The following table gives the densities of states near the Fermi level for 8 crystals that contain boron. These values come from r2SCAN+rVV10 calculations carried out in VASP. The crystal structures had been relaxed with r2SCAN+D3(BJ) before these calculations. The mean atomic mass follows from the formula alone and does not depend on the calculations.

```
crystal,DOS within 0.2 eV of the Fermi level (states/eV per atom),mean atomic mass (u)
InB2SbN2 (P3m1),0.122,47.70
InB3PN3 (P3m1),0.272,27.53
InB3P2N2 (Cm),0.144,29.65
AlB3AsN3 (P3m1),0.198,22.04
InB2PN2 (P3m1),0.121,32.57
GaB3P2N2 (Cm),0.148,24.01
AlB3P2N2 (Cm),0.161,18.67
InB2AsN2 (P3m1),0.122,39.90
```

The density of states near the Fermi level spans from 0.121 states/eV per atom for InB2PN2 to 0.272 states/eV per atom for InB3PN3. Crystals with a higher density of states near the Fermi level tend to have a lower mean atomic mass. The trend does not hold for InB3PN3 and AlB3P2N2. Although the density of states near the Fermi level of InB3PN3 is higher (0.272 states/eV per atom compared with 0.161 states/eV per atom), its mean atomic mass is higher, at 27.53 u against 18.67 u.